The table below lists 12 films that contain barium with their mean nearest-neighbour distance and surface energy. All values were calculated with PET-OMat-S in UPET.

```
crystal          crystal structure    film  mean nearest-neighbour distance (Å)  surface energy (J/m²)
BaNiF4(010)                 Cmc2_1  21.6 Å                                2.117                    0.3
Ba2TiO4(001)                I4/mmm  13.5 Å                                2.225                    0.3
BaTiAg2S4(010)                I222   3.5 Å                                2.441                    0.2
BaZrS3(11-20)                 P3m1   8.9 Å                                2.576                    0.0
BaSrSi4(100)                 I-4m2   6.7 Å                                2.634                    0.7
BaNbMnAs2(100)               I-4m2   6.0 Å                                2.677                    1.0
BaZn2(001)                    Imma   4.1 Å                                2.855                    0.5
BaSi(100)                     Cmcm   7.4 Å                                2.923                    0.6
BaAu2Sn2(100)               P4/nmm   7.1 Å                                2.937                    0.6
BaHfBiSb(11-20)                R3m   8.8 Å                                3.002                    0.5
Ba2Bi3(010)                   Immm   3.9 Å                                3.316                    0.4
Ba2Bi(100)                  I4/mmm   5.2 Å                                3.540                    0.2
```

The surface energy is highest for BaNbMnAs2(100) (1.0 J/m²) and lowest for BaZrS3(11-20) (0.0 J/m²). If you sort the crystals by mean nearest-neighbour distance, the surface energy does not rise or fall in any clear pattern.